Volume per atom and elastic constant C12 of crystals of space group R3m

This data set lists the volume per atom and elastic constant C12 of 20 crystals of space group R3m, all calculated with SevenNet-l3i5+D3(BJ) in SevenNet.

| crystal | volume per atom (Å³) | C12 (GPa) |
|---|---|---|
| MoS2 | 17.35 | 84.8 |
| Ga3In2N5 | 13.18 | 105.8 |
| ZnCdSe2 | 25.63 | 41.3 |
| BiSb3S6 | 23.51 | 36.5 |
| LiCd5O3F5 | 15.32 | 62.6 |
| Bi2TeSeS | 28.77 | 29.7 |
| Mg4Cd3Se3S4 | 25.02 | 44.5 |
| Al5As3P2 | 21.61 | 64.7 |
| Al4In4Sb4AsP3 | 27.84 | 37.5 |
| Zn4CdTe5 | 29.50 | 36.1 |
| MgScGaO4 | 11.36 | 127.0 |
| Al2In3As3P2 | 25.08 | 42.1 |
| Cs2HfI3Cl3 | 38.86 | 8.4 |
| SnSb2Te2Se2 | 28.66 | 31.4 |
| Cd2AsI | 32.57 | 34.3 |
| BiSbTe3 | 32.46 | 24.0 |
| Ga3In2SbAs4 | 26.35 | 39.2 |
| MgZnSe2 | 24.29 | 42.1 |
| WS2 | 17.32 | 92.2 |
| YSc2In2N5 | 12.53 | 119.1 |

The volume per atom and the elastic constant C12 tend to run in opposite directions here: a larger volume per atom usually comes with a lower elastic constant C12. Not every pair follows the trend. ZnCdSe2, whose volume per atom is larger than that of BiSb3S6 (25.63 Å³ versus 23.51 Å³), has an elastic constant C12 of 41.3 GPa, which is higher than the 36.5 GPa found for BiSb3S6. The mean volume per atom is 16.96 Å³ for the 3 crystals that contain gallium and 25.08 Å³ for all the others.